For this exercise we took 6 crystals that contain aluminium and calculated their Grüneisen parameter, mean nearest-neighbour distance, entropy at 298 K and heat capacity at 300 K with PBEsol, using VASP 6.6.1. The results are in the table.

| crystal | Grüneisen parameter at 300 K | mean nearest-neighbour distance (Å) | entropy at 298 K (J/(K·mol of atoms)) | isobaric heat capacity at 300 K (J/(K·mol of atoms)) |
|---|---|---|---|---|
| Al2CuRh (Heusler) | 2.245 | 2.573 | 30.00 | 23.6 |
| Al3Pt5 (Cmmm) | 2.567 | 2.599 | 34.99 | 24.0 |
| AlIn2Sb3 (I-4m2) | 0.555 | 2.751 | 40.72 | 23.8 |
| InAlN2 (P3m1) | 0.774 | 1.953 | 16.95 | 17.9 |
| ScAl3Ir4 (Im-3m) | 2.022 | 2.632 | 27.71 | 22.9 |
| Al4PN3 (P-43m) | 0.848 | 1.992 | 13.78 | 17.6 |

The entropy at 298 K and the mean nearest-neighbour distance tended to move together. Crystals whose entropy at 298 K was higher mostly had a mean nearest-neighbour distance that was larger. Not all crystals followed this. Compared with ScAl3Ir4, Al2CuRh had a higher entropy at 298 K, 30.00 J/(K·mol of atoms) against 27.71 J/(K·mol of atoms), and still a smaller mean nearest-neighbour distance, 2.573 Å against 2.632 Å. The mean nearest-neighbour distance was largest for AlIn2Sb3 at 2.751 Å and smallest for InAlN2 at 1.953 Å.